Below, 9 crystals that contain silver are listed together with their volume per atom and effective hole mass. All values were computed in the unnamed plane-wave code with PBE.

```
crystal,volume per atom (Å³),hole mass (mₑ)
AlAgSe2 (I-42d),25.26,0.368
Ag3SbS3 (R3c),23.76,0.559
Al2CuAgSe4 (Pc),23.71,0.397
Al2CuAgSe4 (I-4),23.70,0.392
LuAgSeS (I4_1md),22.74,0.542
TaAgS3 (R3c),20.67,0.893
Ag8SO3 (F-43m),20.52,0.574
SrCdAg4O4 (C2),19.00,1.468
Li2Ag2SO (Immm),17.68,0.936
```

Volume per atom and effective hole mass are negatively correlated in this set: crystals whose volume per atom is larger mostly have a smaller effective hole mass. This does not apply to every pair. Ag3SbS3 has a larger volume per atom than Al2CuAgSe4 (I-4) (23.76 Å³ and 23.70 Å³) and nevertheless a larger effective hole mass (0.559 mₑ and 0.392 mₑ).

No crystal in the table exceeds the effective hole mass of SrCdAg4O4 (1.468 mₑ), and none falls below that of AlAgSe2 (0.368 mₑ). Averaged over the 3 crystals that contain oxygen, the effective hole mass is 0.993 mₑ. For the remaining crystals the mean is 0.525 mₑ. PBE usually gives volumes slightly larger than measured, and therefore densities that are slightly too low. Not all of these crystals are necessarily makeable, and calculations of this kind do not decide the matter. Some exist only on paper.